For this report I calculated the band gaps of 9 crystals that contain tellurium with HSEsol, using VASP 6.6.1, and the results are collected in the table. The crystal structures used here had already been relaxed with PBE. The column with the mean atomic mass only depends on the formula, so it is not a calculated result.

```
crystal,structure,mean atomic mass (u),band gap (eV)
Pb4Te3Se,P3m1,161.32,1.4
Ge2Sb2Te5,Cm,114.09,0.0
Cd2TeSe,P-4m2,107.85,1.1
Y2Te2Se,P-6m2,102.40,1.3
Ni2TeSe,P-6m2,80.99,0.0
Zn3Be2Te3SeS,Pm,70.80,1.5
K2Te,antifluorite,68.60,2.8
Mg6Te2SeS3,P31m,48.02,2.7
Fe4TeS7,R3,47.95,1.5
```

The band gap and the mean atomic mass mostly move in opposite directions: when the band gap is larger, the mean atomic mass is usually lower. I noticed at least one case that does not fit. With 1.4 eV, the band gap of Pb4Te3Se is larger than the 0.0 eV of Ni2TeSe, but the mean atomic mass of Pb4Te3Se is higher, at 161.32 u against 80.99 u.